### Summary of calculated minimum direct gap and maximum zone-centre phonon frequency without LO shift in crystals that contain tellurium

This table covers 11 crystals that contain tellurium. The minimum direct gap and maximum zone-centre phonon frequency without LO shift shown for each were computed with PBEsol, and the runs were done in VASP.

| crystal | structure | minimum direct gap (eV) | max. phonon at Γ, no LO shift (cm⁻¹) |
|---|---|---|---|
| ZnCd3Te4 | P-4m2 | 0.72 | 178 |
| Ga3CuP2Te2 | P-4m2 | 0.28 | 339 |
| Be4TeO7 | F-43m | 1.41 | 965 |
| LiIn3Sb2Te2 | P-4m2 | 0.18 | 331 |
| Zn4Te3Se | P3m1 | 0.61 | 221 |
| RbTe | Pbam | 0.95 | 157 |
| MgCd3TeSe3 | P3m1 | 0.60 | 303 |
| TeSe5 | P1 | 0.25 | 205 |
| Mg2Zn2Te3S | Cm | 1.06 | 342 |
| Ca3Te2Se | P-6m2 | 2.39 | 255 |
| BaTe2 | I4/mcm | 1.12 | 173 |

Across the table, the maximum zone-centre phonon frequency without LO shift does not follow the minimum direct gap in any obvious way. The maximum zone-centre phonon frequency without LO shift spans from 157 cm⁻¹ for RbTe to 965 cm⁻¹ for Be4TeO7.